Crystals that contain aluminium compared by Poisson's ratio and band gap

Using Quantum ESPRESSO with PBEsol, we computed the Poisson's ratio and band gap of 12 crystals that contain aluminium. The table summarizes the results.

```
crystal             Poisson's ratio  band gap (eV)
Al3Rh (P-6m2)                0.3657          0.000
AlPtMo6 (Pm-3)               0.2910          0.000
AlCuIr2 (P4/mmm)             0.3179          0.000
Al2Ru (I4/mmm)               0.2080          0.000
AlCu3 (Fm-3m)                0.3839          0.000
Al2CO (R-3m)                 0.2303          0.602
LiHfAlPd (F-43m)             0.2550          0.808
AlInHgSe4 (I-4)              0.2862          0.892
AlGa2InAsP3 (Pm)             0.2664          0.946
Al2GaP3 (Imm2)               0.2652          1.458
MgZnAl4Se8 (F-43m)           0.3086          1.587
NbAlO4 (C2/c)                0.3164          2.651
```

In this table, Poisson's ratio and band gap show no clear relation. AlCuIr2 and NbAlO4 have nearly the same Poisson's ratio (0.3179 and 0.3164) but clearly different band gaps (0.000 eV and 2.651 eV). The band gaps here come from PBEsol, which usually gives values smaller than measured ones.